Below are 10 sheets that contain zirconium. Their energy above the bulk, band gap and layer spacing come from calculations with rVV10, run in the unnamed plane-wave code.

```
crystal	form	energy above the bulk (J/m²)	band gap (eV)	layer spacing (Å)
ZrHfTeS3	3 layers	0.4	0.00	6.2880
ZrTiP2Cl2	2 layers	0.4	1.29	6.0094
ZrSnS4	2 layers	0.4	0.19	5.8558
Zr2Hf3SeS9	2 layers	0.4	0.98	5.9087
ZrHf2Se4S2	2 layers	0.4	0.67	6.1238
ZrSeS	2 layers	0.4	0.73	6.0526
Zr3TiTe8	2 layers	0.4	0.00	6.9790
ZrHfTe2Se2	2 layers	0.4	0.00	6.5849
Zr2Te3Se	2 layers	0.4	0.00	6.7109
Zr2TiTe6	2 layers	0.5	0.00	6.7619
```

For most crystals here, the layer spacing and the band gap change in opposite directions. A larger layer spacing usually comes with a smaller band gap. The tendency does not hold everywhere. Take ZrTiP2Cl2 and ZrSnS4. The layer spacing of ZrTiP2Cl2 is 6.0094 Å and that of ZrSnS4 is 5.8558 Å, so ZrTiP2Cl2 has the larger layer spacing. Even so, the band gap of ZrTiP2Cl2 is larger than that of ZrSnS4, 1.29 eV compared with 0.19 eV. It helps to look at a subset. Among the crystals, 5 contain tellurium. Their mean band gap is 0.00 eV, against 0.77 eV for the remaining ones.